The table lists the degree of spin polarisation near the Fermi level, density of states near the Fermi level and maximum atomic spin moment of 7 crystals that contain copper, calculated with PBE in Quantum ESPRESSO. The geometries were taken from an earlier relaxation with PBEsol.

```
crystal,degree of spin polarisation (%),DOS within 0.2 eV of the Fermi level (states/eV per atom),max. spin moment of an atom (μB)
Mn3Cu3Sb2As (P3m1),24.8,0.49,3.816
Cs2CoCuF6 (Fm-3m),51.0,1.11,2.616
CoNiCuRu (F-43m),41.4,1.17,2.006
CoCuPt2 (I-4m2),53.7,0.97,1.898
Co3Ni3Cu2 (P-4m2),74.8,1.28,1.752
CuF2 (P4_2/mnm),98.2,0.43,0.741
Cu2NCl (P3m1),23.9,0.94,0.160
```

Of the crystals listed, CuF2 has the highest degree of spin polarisation near the Fermi level (98.2 %) and Cu2NCl the lowest (23.9 %). No clear link between the degree of spin polarisation near the Fermi level and the maximum atomic spin moment is apparent in these data.